### Calculated values of gap between filled and empty levels and maximum atomic spin moment across point defects in crystals that contain scandium

This data set lists the gap between filled and empty levels and maximum atomic spin moment of 13 point defects in crystals that contain scandium, all calculated with r2SCAN+D3(BJ)-ATM in the unnamed code. Structural relaxation was done in a separate, earlier step with r2SCAN, and the values here were computed on the resulting structures.

| crystal | crystal structure | defect | gap between filled and empty levels (eV) | max. spin moment of an atom (μB) |
|---|---|---|---|---|
| ScTaO4 | P2/c | Ta-on-Sc antisite, cell of 24 atoms | 0.02 | 0.551 |
| ScInN2 | Pmn2_1 | C-doped, cell of 32 atoms | 0.98 | 0.511 |
| YSc2In2N5 | Imm2 | C-doped, cell of 30 atoms | 0.14 | 0.479 |
| Sc3GaO6 | R-3 | Ga vacancy, cell of 39 atoms | 0.00 | 0.385 |
| YScSi2O7 | C2 | Sb-doped, cell of 33 atoms | 1.18 | 0.223 |
| ScAl2GaN4 | Pm | N interstitial, cell of 33 atoms | 0.86 | 0.209 |
| ScGaO3 | Cm | Hg-doped, cell of 30 atoms | 0.29 | 0.192 |
| YSc5In2N8 | R3m | Si-doped, cell of 48 atoms | 0.30 | 0.180 |
| BaSc2Se4O12 | P-1 | Sc interstitial, cell of 39 atoms | 0.64 | 0.170 |
| Sc2AlGaO6 | R3 | Sn-doped, cell of 40 atoms | 0.60 | 0.156 |
| YScTa2O8 | P2 | 12.5% F | 0.37 | 0.132 |
| ScAlO3 | R3c | H interstitial, cell of 71 atoms | 0.00 | 0.087 |
| YScAlGaN4 | Pm | N vacancy (next to 2 Ga, 1 Sc and 1 Y), cell of 31 atoms | 0.31 | 0.069 |

The maximum atomic spin moments do not follow the gaps between filled and empty levels in any clear way across this set. The maximum atomic spin moment is largest for the Ta-on-Sc antisite in ScTaO4, with 0.551 μB, and smallest for the N vacancy in YScAlGaN4, with 0.069 μB. The 4 crystals that contain aluminium have a mean maximum atomic spin moment of 0.130 μB, compared with 0.314 μB for the rest.